## Table of maximum atomic spin moment, maximum gap near the Fermi level and distance to the site's neighbours for chromium-doped crystals

Values of maximum atomic spin moment, maximum gap near the Fermi level and distance to the site's neighbours for 7 chromium-doped crystals follow. They were calculated with PBEsol in the unnamed plane-wave code.

| crystal | crystal structure | defect | max. spin moment of an atom (μB) | max. gap near the Fermi level (eV) | mean distance to neighbours (Å) |
|---|---|---|---|---|---|
| Al2O3 | R-3c | Cr-doped, cell of 40 atoms | 2.5 | 2.632 | 1.966 |
| HfO2 | P4_2/nmc | Cr-doped, cell of 24 atoms | 1.7 | 1.644 | 1.833 |
| ZnS | wurtzite | Cr-doped, cell of 36 atoms | 3.3 | 0.887 | 2.345 |
| Ta2O5 | Cmmm | Cr-doped, cell of 28 atoms | 0.8 | 0.859 | 1.877 |
| SiC | P6_3mc | Cr-doped, cell of 48 atoms | 1.7 | 0.678 | 1.936 |
| GeNi2O4 | spinel | Cr-doped, cell of 28 atoms | 2.5 | 0.456 | 1.995 |
| ZnSnP2 | I-42d | Cr-doped, cell of 32 atoms | 1.9 | 0.324 | 2.280 |

At 2.345 Å, the distance to the site's neighbours of Cr-doped ZnS is the largest distance to the site's neighbours in the table. At 1.833 Å, that of Cr-doped HfO2 is the smallest distance to the site's neighbours. Distance to the site's neighbours and maximum atomic spin moment tend to rise together. The trend does not hold for Cr-doped ZnSnP2 and Cr-doped Al2O3. Cr-doped ZnSnP2 has the larger distance to the site's neighbours, 2.280 Å against 1.966 Å, but its maximum atomic spin moment is smaller, 1.9 μB against 2.5 μB. The mean distance to the site's neighbours is 1.918 Å among the 4 crystals that contain oxygen and 2.187 Å among the others.